Computed substitution energy and maximum atomic spin moment across point defects in crystals that contain molybdenum

For 6 point defects in crystals that contain molybdenum we calculated the substitution energy and maximum atomic spin moment with PBE+D3(BJ) in GPAW, and the results are in the table below.

| crystal | crystal structure | defect | substitution energy (eV) | max. spin moment of an atom (μB) |
|---|---|---|---|---|
| VW2MoS8 | Pmm2 | Nb-doped, cell of 24 atoms | -0.551 | 0.079 |
| VMoSeS3 | P3m1 | P-doped, cell of 24 atoms | 1.272 | 0.682 |
| VMoS4 | P-6m2 | Nb-doped, cell of 24 atoms | -0.399 | 0.746 |
| WMo2S6 | Cm | Fe-doped, cell of 27 atoms | 3.053 | 1.080 |
| WMo3S8 | Pmm2 | Fe-doped, cell of 24 atoms | 2.836 | 1.767 |
| WMoSe4 | P-6m2 | Fe-doped, −1.6% biaxial strain in the (0001) plane, cell of 24 atoms | 2.291 | 1.877 |

There is a rough trend that the maximum atomic spin moment is larger where the substitution energy is higher. Fe-doped WMo2S6 and Fe-doped WMoSe4 do not follow this. The substitution energy of Fe-doped WMo2S6 is higher (3.053 eV versus 2.291 eV), but its maximum atomic spin moment of 1.080 μB is smaller than the 1.877 μB of Fe-doped WMoSe4. If we split the table, the 3 crystals that contain vanadium average 0.107 eV in substitution energy, and the remaining ones 2.727 eV. The defect energies refer to neutral defects, with atoms taken from or given to the pure elements.